## Mean nearest-neighbour distance and elastic constant C13 for crystals of space group P4/mmm

Here we look at 15 crystals of space group P4/mmm. For each one, the table gives the mean nearest-neighbour distance and elastic constant C13, calculated with SevenNet-0 using SevenNet 0.13.0.

| crystal | mean nearest-neighbour distance (Å) | C13 (GPa) |
|---|---|---|
| MnCo6Pt | 2.513 | 138.64 |
| KSrNb2O6 | 2.199 | 88.35 |
| BaSr2Hf3O9 | 2.244 | 84.90 |
| ZnAlFe2Co4 | 2.478 | 160.14 |
| BaNaTi2O6 | 2.147 | 100.85 |
| BaCaNb2O6 | 2.217 | 101.09 |
| Ba2LiScO4 | 2.157 | 26.86 |
| Fe2PtRu | 2.620 | 239.64 |
| NbCo2Ru | 2.612 | 194.07 |
| Ni2Ru3 | 2.597 | 215.82 |
| Al2CuPt | 2.650 | 126.55 |
| Ca2ZrTiO6 | 2.146 | 90.44 |
| Co6PdPt | 2.576 | 135.55 |
| CsLaPb2O6 | 2.335 | 58.94 |
| HfTiCN | 2.217 | 101.21 |

Crystals with a higher elastic constant C13 mostly have a larger mean nearest-neighbour distance as well. BaNaTi2O6 and CsLaPb2O6 go against this. With 100.85 GPa, BaNaTi2O6 has the higher elastic constant C13 (for CsLaPb2O6 it is 58.94 GPa), but the mean nearest-neighbour distance of BaNaTi2O6, 2.147 Å, is smaller than that of CsLaPb2O6, 2.335 Å. We find the same kind of exception for ZnAlFe2Co4 and Al2CuPt. With 160.14 GPa, ZnAlFe2Co4 has the higher elastic constant C13, while Al2CuPt has 126.55 GPa. The mean nearest-neighbour distance of ZnAlFe2Co4, however, is smaller: 2.478 Å against 2.650 Å for Al2CuPt. Of all the crystals in the table, Fe2PtRu has the highest elastic constant C13, 239.64 GPa, and Ba2LiScO4 has the lowest, 26.86 GPa. The 3 crystals that contain ruthenium have a mean elastic constant C13 of 216.51 GPa. For the others, the mean is 101.13 GPa.